The table gives calculated values of the minimum direct gaps for 8 crystals of space group Cm. The calculations were done in VASP with PBE+D3(BJ). For the relaxation of the crystal structures, PBEsol was used, a different method from the one behind these values. The mean atomic mass is included for comparison. It is found from the formula rather than from the calculations.

```
crystal      mean atomic mass (u)  minimum direct gap (eV)
Al2In4Sb3P3                  81.0                    0.181
AlIn3As4                     83.9                    0.211
GaIn3As2P2                   78.2                    0.234
AlIn3N4                      53.4                    0.415
MgCd3Te4                    109.0                    1.162
Ca5CdO6                      34.1                    2.506
In2SiGeO7                    40.2                    2.633
AlGaO3                       28.9                    3.358
```

The mean atomic mass and the minimum direct gap tend to move in opposite directions, so a higher mean atomic mass usually comes with a smaller minimum direct gap. MgCd3Te4 departs from this tendency: its mean atomic mass is higher than that of Al2In4Sb3P3 (109.0 u against 81.0 u), yet its minimum direct gap is larger (1.162 eV against 0.181 eV). The largest minimum direct gap is found for AlGaO3 and the smallest for Al2In4Sb3P3, with values of 3.358 eV and 0.181 eV. A mean minimum direct gap of 2.832 eV is found for the 3 crystals that contain oxygen, while the other crystals have a mean of 0.441 eV.